## Films with (11-20) faces: minimum direct gap, electron affinity and ionisation energy

We run PBE calculations in VASP 6.6.1 on 7 films with (11-20) faces and collect their minimum direct gap, electron affinity and ionisation energy in the table below.

| crystal | crystal structure | film | minimum direct gap (eV) | electron affinity (eV) | ionisation energy (eV) |
|---|---|---|---|---|---|
| Ga3AsP2(11-20) | P3m1 | 5.9 Å | 0.71 | 4.82 | 5.27 |
| GaIn2As3(11-20) | P3m1 | 8.6 Å | 0.86 | 4.07 | 4.93 |
| Al4SbAs2P(11-20) | P3m1 | 10.2 Å | 1.26 | 3.91 | 5.00 |
| AlP(11-20) | wurtzite | 11.7 Å | 1.88 | 3.88 | 5.76 |
| NaCaLaI6(11-20) | P312 | 11.9 Å | 2.52 | 3.88 | 6.39 |
| Sr3Ge2PbCl12(11-20) | – | 8 Å, Ge at the surface | 3.29 | 3.12 | 6.39 |
| Ge(11-20) | P6_3/mmc | 4.0 Å, H-capped | 2.94 | 2.77 | 5.39 |

We get a mean ionisation energy of 5.07 eV for the 3 crystals that contain arsenic and 5.98 eV for all the others. If we compare any two crystals, the one with the larger minimum direct gap most often has the higher ionisation energy as well. Not every pair follows it. GaIn2As3(11-20) has a minimum direct gap of 0.86 eV and Ga3AsP2(11-20) one of 0.71 eV, but the ionisation energy of GaIn2As3(11-20) is 4.93 eV, which is lower than the 5.27 eV of Ga3AsP2(11-20).